The table below lists the band gap, mean nearest-neighbour distance and formation energy of 9 crystals that contain magnesium, calculated at the PBEsol level with VASP.

```
crystal     structure  band gap (eV)  mean nearest-neighbour distance (Å)  formation energy (eV/atom)
Li2MgAg3        P-3m1          0.000                               2.7119                      -0.206
MgZn2S3         P-3m1          0.530                               2.5254                      -0.848
Mg10CdPb        P-62m          0.000                               3.1255                      -0.041
Mg5TeSe4        I-4m2          1.811                               2.5981                      -1.126
Mg8Te3Se4S       R-3m          0.611                               2.7688                      -1.076
KNaMgF4          I4mm          6.109                               2.1019                      -3.091
MgZnCu2O4        P3m1          0.000                               1.9385                      -1.240
MgZn3O4          Imm2          1.091                               1.9804                      -1.763
MgZrTiO5         Amm2          3.042                               1.9589                      -3.201
```

A smaller band gap is mostly found in crystals whose formation energy is higher. This trend does not hold for every pair, however. Of MgZn2S3 and MgZnCu2O4, MgZn2S3 has the higher formation energy (-0.848 eV/atom against -1.240 eV/atom), yet its band gap (0.530 eV) is larger than that of MgZnCu2O4 (0.000 eV).